## Distance to the site's neighbours and substitution energy in a set of bismuth-doped crystals

For 13 bismuth-doped crystals, the distance to the site's neighbours and substitution energy were calculated with PET-OMat-S using UPET 0.3.1. The results are collected in the following table.

```
crystal       crystal structure                      defect  mean distance to neighbours (Å)  substitution energy (eV)
La3SnO3                    C2/m  Bi-doped, cell of 28 atoms                           3.8712                     −0.54
ScTe                  NiAs type  Bi-doped, cell of 36 atoms                           3.1593                      3.41
MgPbTeSe                    R3m  Bi-doped, cell of 28 atoms                           3.1272                      0.82
MgSnSb2                     R3m  Bi-doped, cell of 28 atoms                           3.0539                      0.47
MgMnTeSe                     Cm  Bi-doped, cell of 32 atoms                           3.0075                      0.58
Cd3Hg2Te3Se2                R3m  Bi-doped, cell of 30 atoms                           2.8699                      1.82
MgCd2Hg2Te5               I-4m2  Bi-doped, cell of 30 atoms                           2.8561                      1.00
Si2Ge3Sn                  I-4m2  Bi-doped, cell of 30 atoms                           2.7475                      0.76
FeSb3                      Im-3  Bi-doped, cell of 32 atoms                           2.6161                      0.41
Hf3TiN2                      Cc  Bi-doped, cell of 36 atoms                           2.5998                      3.75
NbN                     WC type  Bi-doped, cell of 36 atoms                           2.4426                      6.21
MoN                    P6_3/mmc  Bi-doped, cell of 32 atoms                           2.4077                      6.38
ZrTi3N4                    Cmmm  Bi-doped, cell of 32 atoms                           2.3544                      8.06
```

Of all crystals listed, Bi-doped ZrTi3N4 shows the highest substitution energy (8.06 eV). At the other end of the range stands Bi-doped La3SnO3, with −0.54 eV. Crystals with a larger distance to the site's neighbours tend to have a lower substitution energy, although the relation is not strict. A counterexample is provided by Bi-doped ScTe and Bi-doped FeSb3. The former has the larger distance to the site's neighbours, 3.1593 Å as opposed to 2.6161 Å, but the higher substitution energy, 3.41 eV as opposed to 0.41 eV. A comparison of group means shows that the 4 crystals that contain nitrogen average 6.10 eV in substitution energy, and the others 0.97 eV. Only neutral defects are treated, and the pure elements serve as the reservoir for exchanged atoms.